The table below lists the formation energy and elastic constant C33 of 11 crystals that contain aluminium. All values were calculated with SevenNet-0 in SevenNet 0.13.0.

```
crystal        structure  formation energy (eV/atom)  C33 (GPa)
Al3CoNiRu           P4mm                     −0.7042        246
Al2GaInO6            R32                     −2.3018        309
TiAl2Co2Ni         P-4m2                     −0.0366        150
AlCuO2               R3m                     −1.6760        179
ThAlRh             P-62m                     −0.9444        169
AlIn2Bi3            P3m1                      0.0393         48
AlGa3Cd4As4S4        R3m                     −0.5121        103
ScAlO3               R32                     −3.2530        297
AlGaSbP             P3m1                     −0.3039        114
Y2ScAlO6           P-6m2                     −3.4154        235
Zr4AlPb            P-6m2                     −0.2545        169
```

When we compare elastic constant C33 and formation energy, we find that they tend to move in opposite directions: a higher elastic constant C33 mostly goes with a lower formation energy. Not every crystal fits this picture. For Al3CoNiRu the elastic constant C33 is 246 GPa, which is higher than the 179 GPa of AlCuO2, but for AlCuO2 the formation energy is −1.6760 eV/atom, and that of Al3CoNiRu, −0.7042 eV/atom, is higher. Among these crystals, the elastic constant C33 is highest for Al2GaInO6 and lowest for AlIn2Bi3, with values of 309 GPa and 48 GPa respectively.